## Computed basal-plane Drude plasma energy, density of states near the Fermi level, elastic constant C12 and c-axis product of resistivity and mean free path of crystals that contain ruthenium

I ran r2SCAN calculations in the unnamed plane-wave code for 10 crystals that contain ruthenium, and the table gives the basal-plane Drude plasma energy, density of states near the Fermi level, elastic constant C12 and c-axis product of resistivity and mean free path that came out of them.

```
crystal    structure  basal-plane Drude plasma energy (eV)  DOS within 0.2 eV of the Fermi level (states/eV per atom)  C12 (GPa)  c-axis product of resistivity and mean free path (×10⁻¹⁶ Ω m²)
RuSiGe        P4/nmm                                 3.118                                                        0.3     127.60                                                           21.61
TaAl2Ru3      P4/mmm                                 5.066                                                        0.3     139.66                                                           13.11
ZrPtRuSi2      I-4m2                                 4.328                                                        0.4     149.99                                                            9.58
HfPdRuSi2      I-4m2                                 4.261                                                        0.4     154.12                                                            9.04
TiRuGe        P4/nmm                                 3.405                                                        0.4      98.21                                                           26.81
Nb2RuMo       P4/mmm                                 4.524                                                        0.4     153.35                                                           15.54
TiPtRuSi2      I-4m2                                 3.838                                                        0.5     156.76                                                            9.14
CuAgIrRu        P4mm                                 5.442                                                        0.6     103.32                                                           19.04
HfRuN           P3m1                                 3.819                                                        0.7     182.94                                                            6.49
AgRu3         P4/mmm                                 7.728                                                        1.2     122.38                                                            9.67
```

I find the highest elastic constant C12 for HfRuN, 182.94 GPa, and the lowest for TiRuGe, 98.21 GPa. A higher elastic constant C12 usually goes with a smaller c-axis product of resistivity and mean free path here. Nb2RuMo and AgRu3 go against this: with 153.35 GPa against 122.38 GPa, Nb2RuMo has the higher elastic constant C12, while its c-axis product of resistivity and mean free path (15.54 ×10⁻¹⁶ Ω m²) is larger than that of AgRu3 (9.67 ×10⁻¹⁶ Ω m²).